PBEsol calculations in VASP 6.6.1 supply the change in volume per atom, distance to the site's neighbours and density of states near the Fermi level for the 10 point defects in crystals that contain copper of this table.

```
crystal,crystal structure,defect,change in volume (%),mean distance to neighbours (Å),DOS within 0.4 eV of the Fermi level (states/eV per atom)
In2Cu3Ag3,Pmm2,12.5% Mg,-1.92,2.89,0.29
NbCu2,cubic Laves,"Ni-doped, cell of 24 atoms",-0.38,2.42,1.29
NiCu,WC type,8.33% Co,-0.15,2.47,1.11
Cu5W,P6_322,16.7% Nb,0.48,2.61,0.64
CuAu2,P-3m1,"In-doped, cell of 27 atoms",0.89,2.83,0.30
CuPdP,P-62m,16.7% S,0.96,2.53,0.41
Cu,fcc,"W-doped, cell of 27 atoms",2.10,2.56,0.47
SrCu2Sb2,P4/nmm,25% Bi,2.24,2.70,0.30
CuS,P6_3/mmc,16.7% Ag,5.07,2.22,0.32
CuAg,P4/nmm,25% Cd,7.37,2.76,0.28
```

In most cases, a crystal with a higher density of states near the Fermi level has a smaller distance to the site's neighbours. Cu5W with 16.7% Nb has a higher density of states near the Fermi level than CuS with 16.7% Ag (0.64 states/eV per atom against 0.32 states/eV per atom). Its distance to the site's neighbours, at 2.61 Å, is nevertheless larger than the 2.22 Å of CuS with 16.7% Ag. The highest density of states near the Fermi level is found for Ni-doped NbCu2 and the lowest for CuAg with 25% Cd, with 1.29 states/eV per atom and 0.28 states/eV per atom.